## Crystals of four elements: band gap and effective hole mass

We calculated the band gap and effective hole mass of 19 crystals of four elements with PBE+U in SIESTA 5.4.2, and the results are listed below. The mean atomic mass is fixed by the formula, so it is not a calculated result like the rest.

\begin{tabular}{lrrrr}
\hline
crystal & structure & band gap (eV) & hole mass (mₑ) & mean atomic mass (u) \\
\hline
Li2NbVO6 & R-3 & 1.493 & 1.97 & 25 \\
Ti2SnPbO6 & Fm-3m & 1.805 & 0.43 & 52 \\
La2AlCu3O6 & C2/m & 2.424 & 2.54 & 49 \\
ZrTiPb2O6 & P4mm & 2.497 & 0.56 & 65 \\
Cs2CuSbF6 & P4/mmm & 0.330 & 1.81 & 57 \\
MgTi2CdO6 & R3 & 3.057 & 1.82 & 33 \\
ZrTiPb2O6 & Amm2 & 2.330 & 0.58 & 65 \\
LuV2BiO8 & I-4 & 2.585 & 1.39 & 51 \\
HfTi2Pb3O9 & Cmm2 & 2.576 & 0.53 & 69 \\
NaInW2O8 & P2 & 2.712 & 2.68 & 53 \\
BaTi2SnO6 & Fm-3m & 1.946 & 0.88 & 45 \\
Cs2SrV4O12 & P4/mmm & 2.733 & 2.72 & 39 \\
ZrTi2Pb3O9 & Cmm2 & 2.558 & 0.55 & 64 \\
LaAl2Cu3O6 & C2/m & 1.942 & 1.81 & 40 \\
ZrHf2TiS8 & I-4 & 0.922 & 0.54 & 63 \\
YV2InO8 & I-4 & 1.968 & 2.48 & 36 \\
TiSnPb2O6 & P4mm & 1.922 & 0.65 & 68 \\
HfTiPb2O6 & Fm-3m & 2.530 & 0.74 & 74 \\
Cs2CaV4O12 & P4/mmm & 2.617 & 2.60 & 37 \\
\hline
\end{tabular}

Of all the crystals in the table, Cs2SrV4O12 has the largest effective hole mass at 2.72 mₑ, while Ti2SnPbO6 has the smallest effective hole mass at 0.43 mₑ. If you sort the crystals by effective hole mass, the mean atomic mass generally falls as you go, if not at every single step. HfTiPb2O6 goes against this: its effective hole mass is larger than that of Ti2SnPbO6 (0.74 mₑ against 0.43 mₑ), yet its mean atomic mass is higher (74 u against 52 u). Taking the 10 crystals that contain titanium on their own, their effective hole mass averages 0.73 mₑ. For the remaining crystals the mean is 2.22 mₑ.